We calculated the refractive index at 589 nm with excitons and energy of the first bright exciton for 15 crystals that contain oxygen, using HSE06+BSE in VASP, and collected the results in the table that follows. The starting point is a set of structures relaxed with r2SCAN, a different method from the one behind these results. Keep in mind that the mean atomic mass is fixed by the formula and isn't calculated.

```
crystal       structure  refractive index at 589 nm, with excitons  first bright exciton (eV)  mean atomic mass (u)
Ba2TaInO6         Fm-3m                                      2.129                      5.243                  66.6
ZrHf3O8              P1                                      2.276                      5.447                  62.9
MoPbO4           I4_1/a                                      2.547                      3.357                  61.2
HfGeO4           I4_1/a                                      2.107                      5.883                  52.5
Ti2SnPbO6          I4mm                                      2.603                      2.882                  51.8
BaMoO4           I4_1/a                                      1.950                      3.871                  49.5
Sr6TiO8           Fm-3m                                      2.002                      3.502                  46.8
MgTiZnSnO6           R3                                      2.195                      4.137                  35.2
CaMoO4           I4_1/a                                      2.071                      3.814                  33.3
Sc2Ge2O7           C2/m                                      1.958                      5.501                  31.6
CaO           rock salt                                      2.043                      5.144                  28.0
ScVO4              Cmcm                                      2.193                      3.773                  26.6
KAlC2O6             R-3                                      1.672                      5.964                  18.6
BeO         zinc blende                                      1.822                      8.823                  12.5
BeO            wurtzite                                      1.785                      8.717                  12.5
```

If you sort by energy of the first bright exciton, the refractive indices at 589 nm with excitons tend to drop as you go, so a higher energy of the first bright exciton mostly goes with a lower refractive index at 589 nm with excitons. The tendency does not hold for every pair. ZrHf3O8 has the higher energy of the first bright exciton (5.447 eV against 3.502 eV for Sr6TiO8), yet its refractive index at 589 nm with excitons of 2.276 is higher than that of Sr6TiO8, at 2.002.